## The elastic constant C44, mean nearest-neighbour distance and Debye temperature of crystals that contain zirconium from calculation

Calculations with Quantum ESPRESSO at the PBEsol level supply the elastic constant C44, mean nearest-neighbour distance and Debye temperature of the 14 crystals that contain zirconium assembled in the table.

```
crystal             C44 (GPa)  mean nearest-neighbour distance (Å)  elastic Debye temperature (K)
ZrAl3 (Cu3Au type)       79.9                               2.8772                          527.3
ZrInCu2 (Heusler)        78.8                               2.7438                          335.7
ZrOs2 (P6_3/mmc)         81.6                               2.6959                          326.8
Zr2PC (P4/mmm)           87.1                               2.4841                          588.4
Zr2PC (R-3m)            150.2                               2.4218                          585.3
ZrFe2Si2 (I4/mmm)       108.2                               2.3571                          538.2
Zr2CO (R-3m)            137.7                               2.2841                          596.6
ZrTaC2 (P4/mmm)         186.3                               2.2675                          651.1
Ba2ZrPbO6 (Fm-3m)        72.6                               2.2628                          440.5
BaSrZr2O6 (Fm-3m)        80.9                               2.2516                          554.9
ZrNbCN (P4/mmm)         148.7                               2.2388                          724.1
ZrMoCN (P4/mmm)         121.6                               2.2049                          697.0
ZrCu2WO6 (R-3)           62.2                               1.9595                          393.0
ZrHfSiGeO8 (I-4m2)       94.7                               1.7583                          588.5
```

The data suggest that the elastic constant C44 is generally higher in crystals whose Debye temperature is higher. A counterexample is provided by Ba2ZrPbO6, whose Debye temperature is higher than that of ZrOs2 (440.5 K against 326.8 K) while its elastic constant C44 is lower (72.6 GPa against 81.6 GPa). Those 6 crystals in the table that contain carbon show a mean elastic constant C44 of 138.6 GPa, the rest one of 82.4 GPa. With almost matching Debye temperatures of 588.4 K and 585.3 K, Zr2PC (P4/mmm) and Zr2PC (R-3m) nonetheless differ distinctly in elastic constant C44 (87.1 GPa versus 150.2 GPa).